We used SIESTA with vdW-DF-cx to calculate the density, minimum direct gap and mean nearest-neighbour distance of 8 crystals of two elements. The table shows what came out. Only the mean atomic mass is not a calculated result here. It follows from the formula alone.

```
crystal     structure  mean atomic mass (u)  density (g/cm³)  minimum direct gap (eV)  mean nearest-neighbour distance (Å)
CdS          wurtzite                  72.2            4.745                    1.247                                 2.54
K2Te     antifluorite                  68.6            2.515                    2.306                                 3.53
PbF4           I4/mmm                  56.6            6.085                    1.545                                 2.09
MgSe         wurtzite                  51.6            3.170                    2.688                                 2.60
YCl3             C2/m                  48.8            2.686                    4.532                                 2.64
Li3Sb           Fm-3m                  35.6            3.314                    2.236                                 2.85
NaSi             C2/c                  25.5            1.793                    1.196                                 2.69
Si3N4          P6_3/m                  20.0            3.128                    4.310                                 1.75
```

The minimum direct gap ranges from 1.196 eV for NaSi up to 4.532 eV for YCl3. We looked for a link between the mean atomic mass and the minimum direct gap, but in this table there is no clear one.